## Calculated band gaps in crystals that contain osmium

Here 8 crystals that contain osmium are listed with band gaps. These values were calculated in FLEUR with WC. Before these calculations, all structures were relaxed with r2SCAN. No calculation enters the mean atomic mass. It is fixed by the composition.

<table>
<tr><th>crystal</th><th>band gap (eV)</th><th>mean atomic mass (u)</th></tr>
<tr><td>OsB2 (P6_3/mmc)</td><td>0.00</td><td>70.6</td></tr>
<tr><td>Os2Bi2O7 (Fd-3m)</td><td>0.00</td><td>82.8</td></tr>
<tr><td>Os3Ge (P6_3/mmc)</td><td>0.00</td><td>160.8</td></tr>
<tr><td>OsRe (Pmma)</td><td>0.00</td><td>188.2</td></tr>
<tr><td>In6FeOs (Pmn2_1)</td><td>0.29</td><td>116.9</td></tr>
<tr><td>In12FeOs3 (Amm2)</td><td>0.31</td><td>125.3</td></tr>
<tr><td>In3Os (P4_2/mnm)</td><td>0.43</td><td>133.7</td></tr>
<tr><td>OsAs2 (Pnnm)</td><td>0.58</td><td>113.4</td></tr>
</table>

The mean band gap is 0.34 eV for crystals that contain indium. There are 3 of them. The remaining crystals average 0.12 eV. Sorting the table by the mean atomic mass does not bring the band gaps into any clear order.